Mean nearest-neighbour distance and density of crystals of three elements

We calculated the mean nearest-neighbour distance and density of 9 crystals of three elements with CHGNet 0.3.0, using the chgnet package, and the results are collected in the table. The mean atomic mass in the table is taken from the formula rather than from the calculations.

| crystal | mean atomic mass (u) | mean nearest-neighbour distance (Å) | density (g/cm³) |
|---|---|---|---|
| Sr2PdO3 (Immm) | 55 | 2.1941 | 5.9 |
| Mg3CdF8 (Pm-3m) | 28 | 2.2142 | 4.1 |
| W4MoN5 (Amm2) | 90 | 2.1946 | 14.4 |
| Ni3TeO6 (R3) | 40 | 1.9908 | 6.2 |
| Co3RuSi4 (R3) | 49 | 2.3300 | 7.1 |
| Zn3SeS2 (R3m) | 57 | 2.3743 | 4.4 |
| HfVO4 (Pmn2_1) | 49 | 1.9374 | 6.2 |
| CaCuF4 (I4/mcm) | 30 | 2.0003 | 3.8 |
| Na6GeS (P-6m2) | 30 | 2.9349 | 2.0 |

The highest density in the table belongs to W4MoN5, at 14.4 g/cm³, and the lowest to Na6GeS, at 2.0 g/cm³. There is a tendency here: where the density is higher, the mean atomic mass is mostly higher as well. The tendency does not always hold. For Ni3TeO6 the density is 6.2 g/cm³, for Zn3SeS2 it is 4.4 g/cm³. The mean atomic mass of Ni3TeO6 is 40 u, which is lower than the 57 u of Zn3SeS2. Although the atoms of Zn3SeS2 are heavier, it is the less dense of the two. The reason is that they take up more room, with a volume per atom of 21.34 Å³ against 10.75 Å³ for Ni3TeO6, and density is the mean atomic mass divided by the volume per atom.